The table below covers 9 crystals of space group Pm that contain sulfur. Its columns give the band gaps. None of these values was measured. They come from LDA calculations in Quantum ESPRESSO 7.5. Before these calculations, the structures had been relaxed with rev-vdW-DF2. The mean atomic mass is not a calculated result. It follows from the formula.

```
crystal,band gap (eV),mean atomic mass (u)
NbFeS4,0.000,46
PtMo3Te3Se4S,0.000,101
Ge4TeSeS2,0.410,70
Ge7SnTe2Se5S,0.472,82
Ge2Sn2TeSe2S,0.482,88
WTeS,0.508,114
Mo4Se7S,0.762,81
Ge4S3O,0.853,50
Ge3SnS4,0.875,58
```

Sort the crystals by the mean atomic mass, and the band gap shows no clear pattern. The 5 crystals that contain germanium have a mean band gap of 0.618 eV. For the others the mean is 0.318 eV. Keep in mind that LDA usually gives band gaps smaller than those measured.